Results for films with (10-11) faces that contain copper, surface energy and mean nearest-neighbour distance

Calculated here with PET-OMat-S in UPET: surface energy and mean nearest-neighbour distance of 6 films with (10-11) faces that contain copper, one row per crystal.

| crystal | crystal structure | film | surface energy (J/m²) | mean nearest-neighbour distance (Å) |
|---|---|---|---|---|
| Cu3Pd2(10-11) | R-3m | 4.7 Å | 1.58 | 2.457 |
| Mn4Cu(10-11) | R-3m | 6.4 Å | 2.38 | 2.357 |
| Cu(10-11) | hcp | 5.9 Å | 1.53 | 2.520 |
| AlCu4(10-11) | R-3m | 9.2 Å | 1.26 | 2.481 |
| FeCu4(10-11) | R-3m | 6.6 Å | 1.76 | 2.478 |
| Ni2Cu3(10-11) | R-3m | 8.7 Å | 2.01 | 2.454 |

Looking down the surface energy column, the values run from 1.26 J/m² for AlCu4(10-11) to 2.38 J/m² for Mn4Cu(10-11). On the whole, surface energy and mean nearest-neighbour distance move in opposite directions. Where the surface energy is higher, the mean nearest-neighbour distance is mostly smaller. An exception is Cu(10-11) against AlCu4(10-11). Its surface energy is higher (1.53 J/m² against 1.26 J/m²), yet its mean nearest-neighbour distance is larger (2.520 Å against 2.481 Å).